### Point defects in crystals that contain indium and their distance to the site's neighbours, maximum gap near the Fermi level and change in volume per atom

The table lists the distance to the site's neighbours, maximum gap near the Fermi level and change in volume per atom of 8 point defects in crystals that contain indium. We calculate all values with PBEsol in VASP.

```
crystal     crystal structure                      defect  mean distance to neighbours (Å)  max. gap near the Fermi level (eV)  change in volume (%)
Al2Ga3InN6               P3m1  Mn-doped, cell of 36 atoms                             1.99                                 0.3                  0.51
InAlSb2                  P3m1   P-doped, cell of 36 atoms                             2.57                                 0.3                 -1.73
GaInN2                   P3m1                    8.33% Si                             1.77                                 0.2                 -2.16
Ga3In4AsP6                 Cm                    12.5% Pb                             2.68                                 0.2                  1.68
Ga4InAs5                  I-4                    8.33% Be                             2.27                                 0.4                 -2.01
AlInP2                  P-4m2  Si-doped, cell of 32 atoms                             2.31                                 1.0                 -0.74
InP                  wurtzite  Se-doped, cell of 36 atoms                             2.71                                 0.5                  1.37
GaIn2P3                  P3m1                    8.33% Si                             2.47                                 0.7                  0.44
```

Crystals with a larger distance to the site's neighbours tend to have a larger change in volume per atom as well. Compared with Mn-doped Al2Ga3InN6, P-doped InAlSb2 goes against the trend. It has a larger distance to the site's neighbours, 2.57 Å instead of 1.99 Å, and still its change in volume per atom of -1.73 % is smaller than the 0.51 % of Mn-doped Al2Ga3InN6. The mean distance to the site's neighbours is 2.54 Å for the 4 crystals that contain phosphorus, compared with 2.15 Å for the rest of the table. Of all the crystals here, Se-doped InP shows the largest distance to the site's neighbours, at 2.71 Å, while GaInN2 with 8.33% Si shows the smallest distance to the site's neighbours, at 1.77 Å.